### Computed maximum gap near the Fermi level and defect formation energy across a set of gallium vacancies

This table reports the maximum gap near the Fermi level and defect formation energy of 8 gallium vacancies, calculated with PBEsol using VASP.

| crystal | crystal structure | defect | max. gap near the Fermi level (eV) | defect formation energy (eV) |
|---|---|---|---|---|
| Sc2GaInO6 | R3 | Ga vacancy, cell of 39 atoms | 3.178 | 9.469 |
| Na2AlGaO4 | Pc | Ga vacancy, cell of 31 atoms | 2.917 | 10.168 |
| AlGa2InO6 | R3 | Ga vacancy (site 2 of 2), cell of 39 atoms | 2.520 | 9.410 |
| GaSe | – | Ga vacancy, sheet, cell of 31 atoms | 1.126 | 1.415 |
| Ga3AsP2 | P-4m2 | Ga vacancy (site 3 of 4), cell of 23 atoms | 1.075 | 4.268 |
| Ga2CuAgO4 | P-6m2 | Ga vacancy, cell of 31 atoms | 0.928 | 7.583 |
| Ga2AsP | P3m1 | Ga vacancy (site 5 of 6), cell of 35 atoms | 0.735 | 4.162 |
| GaTe | – | Ga vacancy (site 3 of 3), sheet, cell of 35 atoms | 0.545 | 2.054 |

Among these crystals, the Ga vacancy in Sc2GaInO6 has the largest maximum gap near the Fermi level, 3.178 eV, and the Ga vacancy in GaTe the smallest maximum gap near the Fermi level, 0.545 eV. There is a general tendency for the defect formation energy to be higher where the maximum gap near the Fermi level is larger.

One deviation concerns the Ga vacancy in GaSe and the Ga vacancy in Ga2CuAgO4, where the maximum gap near the Fermi level is larger for the Ga vacancy in GaSe (1.126 eV, compared with 0.928 eV for the Ga vacancy in Ga2CuAgO4) but the defect formation energy of the Ga vacancy in GaSe (1.415 eV) is lower than that of the Ga vacancy in Ga2CuAgO4 (7.583 eV). A mean maximum gap near the Fermi level of 2.386 eV is found for the 4 entries that contain oxygen, while the remaining entries give 0.870 eV.